Here we compare 8 crystals that contain oxygen. We calculate their minimum direct gaps with PBE+D3(BJ), using Quantum ESPRESSO. All structures here are relaxed beforehand with PBE. The column of mean atomic mass needs no calculation. We read it off the formula.

| crystal | structure | mean atomic mass (u) | minimum direct gap (eV) |
|---|---|---|---|
| SiO2 | P4_12_12 | 20 | 5.53 |
| GeO2 | P4_12_12 | 35 | 3.12 |
| Zn2SiO4 | I-42d | 32 | 2.75 |
| LiNO3 | R3m | 14 | 2.58 |
| Na6IClO2 | P4/mmm | 33 | 2.00 |
| CdSeO4 | Cmcm | 43 | 1.97 |
| AlGaIn2O6 | P-6m2 | 42 | 1.95 |
| AgBO2 | I-42d | 38 | 1.60 |

The minimum direct gap is largest for SiO2 and smallest for AgBO2: 5.53 eV against 1.60 eV. Crystals with a higher mean atomic mass mostly have a smaller minimum direct gap. GeO2 and LiNO3 break the tendency. The mean atomic mass is higher for GeO2 (35 u, against 14 u), while the minimum direct gap is larger for GeO2 (3.12 eV, against 2.58 eV). We find a further counterexample in CdSeO4 and AgBO2. The mean atomic mass of CdSeO4 is higher (43 u compared with 38 u), but the minimum direct gap of CdSeO4 is larger than that of AgBO2, at 1.97 eV against 1.60 eV.